## Poisson's ratio, formation energy and Young's modulus across crystals that contain selenium

We look at 9 crystals that contain selenium. Their Poisson's ratio, formation energy and Young's modulus were calculated with PBEsol. The code was GPAW 26.7.0.

| crystal | Poisson's ratio | formation energy (eV/atom) | Young's modulus (GPa) |
|---|---|---|---|
| NaAuSe (P6_3/mmc) | 0.3751 | -0.53 | 31.0 |
| Mg3Te2Se (P3m1) | 0.3568 | -0.93 | 33.8 |
| NaBeAgSnSe4 (I-4) | 0.3680 | -0.49 | 37.1 |
| MgZnSe2 (P3m1) | 0.3448 | -0.92 | 51.4 |
| CaSe (rock salt) | 0.2286 | -2.04 | 85.2 |
| Ge4Se3S (P4/mmm) | 0.2029 | -0.26 | 122.2 |
| Ge3Se2S (P-3m1) | 0.2049 | -0.26 | 122.3 |
| Ge2SeS (R-3m) | 0.2032 | -0.27 | 125.2 |
| FeTeSe (Pmn2_1) | 0.2070 | -0.35 | 215.4 |

- Consider the 3 crystals that contain germanium. On average their formation energy is -0.26 eV/atom. The remaining crystals average -0.88 eV/atom.
- As a rule, a higher Poisson's ratio comes with a lower formation energy. The rule is not strict.
- NaAuSe and CaSe are one exception. The Poisson's ratio of NaAuSe is higher (0.3751 against 0.2286). But its formation energy is higher (-0.53 eV/atom against -2.04 eV/atom).